## Overview of Young's modulus and minimum optical phonon frequency in crystals that contain arsenic

Below are the Young's modulus and minimum optical phonon frequency of 18 crystals that contain arsenic. Every value was computed with PET-OMat-S using UPET.

```json
[
  {"crystal": "Al3CuAs2S2 (P-4m2)", "Young's modulus (GPa)": 96, "min. optical phonon at Γ (cm⁻¹)": 72.83},
  {"crystal": "AlGa4SbAs4 (Imm2)", "Young's modulus (GPa)": 89, "min. optical phonon at Γ (cm⁻¹)": 50.78},
  {"crystal": "Al2InSbAs2 (P3m1)", "Young's modulus (GPa)": 75, "min. optical phonon at Γ (cm⁻¹)": 41.55},
  {"crystal": "In5AsP4 (R3m)", "Young's modulus (GPa)": 76, "min. optical phonon at Γ (cm⁻¹)": 35.34},
  {"crystal": "GaIn7Sb7As (R3m)", "Young's modulus (GPa)": 45, "min. optical phonon at Γ (cm⁻¹)": 15.57},
  {"crystal": "AlGa2SbAs2 (I-4m2)", "Young's modulus (GPa)": 85, "min. optical phonon at Γ (cm⁻¹)": 59.67},
  {"crystal": "Al4SbAsP2 (Amm2)", "Young's modulus (GPa)": 94, "min. optical phonon at Γ (cm⁻¹)": 52.78},
  {"crystal": "In4SbAsP2 (Pmm2)", "Young's modulus (GPa)": 65, "min. optical phonon at Γ (cm⁻¹)": 44.47},
  {"crystal": "In6SbAs5 (Cm)", "Young's modulus (GPa)": 60, "min. optical phonon at Γ (cm⁻¹)": 31.54},
  {"crystal": "AlIn2As2N (Imm2)", "Young's modulus (GPa)": 38, "min. optical phonon at Γ (cm⁻¹)": 30.93},
  {"crystal": "LaPd2As2 (P4/mmm)", "Young's modulus (GPa)": 72, "min. optical phonon at Γ (cm⁻¹)": 74.40},
  {"crystal": "KSnAsCl2 (P-6m2)", "Young's modulus (GPa)": 16, "min. optical phonon at Γ (cm⁻¹)": -167.37},
  {"crystal": "AlGa4As5 (R3m)", "Young's modulus (GPa)": 96, "min. optical phonon at Γ (cm⁻¹)": 42.59},
  {"crystal": "MgAl4As4Se (R3m)", "Young's modulus (GPa)": 84, "min. optical phonon at Γ (cm⁻¹)": 41.99},
  {"crystal": "GaIn3SbAs3 (R3m)", "Young's modulus (GPa)": 66, "min. optical phonon at Γ (cm⁻¹)": 33.59},
  {"crystal": "AlNiPtAs (Pmn2_1)", "Young's modulus (GPa)": 91, "min. optical phonon at Γ (cm⁻¹)": 62.66},
  {"crystal": "GaSb2AsP2 (Cm)", "Young's modulus (GPa)": 27, "min. optical phonon at Γ (cm⁻¹)": 33.31},
  {"crystal": "InAgAsCl (I2_12_12_1)", "Young's modulus (GPa)": 22, "min. optical phonon at Γ (cm⁻¹)": 18.34}
]
```

Of all the entries, LaPd2As2 comes out with the highest minimum optical phonon frequency (74.40 cm⁻¹) and KSnAsCl2 with the lowest minimum optical phonon frequency (-167.37 cm⁻¹). On the whole, crystals with a higher Young's modulus also have a higher minimum optical phonon frequency, though the trend is not strict. Comparing AlGa4As5 and LaPd2As2 shows an exception. The Young's modulus is higher for AlGa4As5 (96 GPa) than for LaPd2As2 (72 GPa). The minimum optical phonon frequency, however, is lower for AlGa4As5 (42.59 cm⁻¹) than for LaPd2As2 (74.40 cm⁻¹).

As is usual, the table gives imaginary phonon frequencies as negative values. Any structure with such a value is not stable in this form.